### Table of mean nearest-neighbour distance, surface energy and work function for films that contain nitrogen

The table lists 8 films that contain nitrogen together with their mean nearest-neighbour distance, surface energy and work function, calculated with PBEsol in the unnamed code.

| crystal | crystal structure | film | mean nearest-neighbour distance (Å) | surface energy (J/m²) | work function (eV) |
|---|---|---|---|---|---|
| ZrTi2N3(110) | I4/mmm | 6.5 Å | 2.065 | 1.412 | 2.63 |
| ZrTiNbN3(010) | Imm2 | 6.6 Å | 2.108 | 1.522 | 2.68 |
| Zr2N(100) | rutile | 10.7 Å | 2.222 | 2.619 | 3.36 |
| Hf3N2(11-20) | R-3m | 9.6 Å | 2.157 | 2.666 | 3.22 |
| Ti3NbCN3(010) | Cm | 6.0 Å | 2.011 | 3.093 | 3.63 |
| TiNbCN(11-20) | R3m | 6.1 Å | 2.039 | 3.183 | 3.82 |
| TaMoN(101) | P4/nmm | 5.7 Å | 2.091 | 3.555 | 4.57 |
| Mg2TaN3(010) | C2/m | 4.6 Å | 2.068 | 3.601 | 4.74 |

With respect to the work function, the extremes are Mg2TaN3(010) at 4.74 eV and ZrTi2N3(110) at 2.63 eV. Crystals with a larger work function tend to have a higher surface energy as well.

Of Zr2N(100) and Hf3N2(11-20), it is Zr2N(100) that has the larger work function (3.36 eV, against 3.22 eV for Hf3N2(11-20)). Its surface energy, however, is lower: 2.619 J/m² against 2.666 J/m². Of the crystals listed, 3 contain zirconium. Their mean work function is 2.89 eV, while that of the others is 4.00 eV.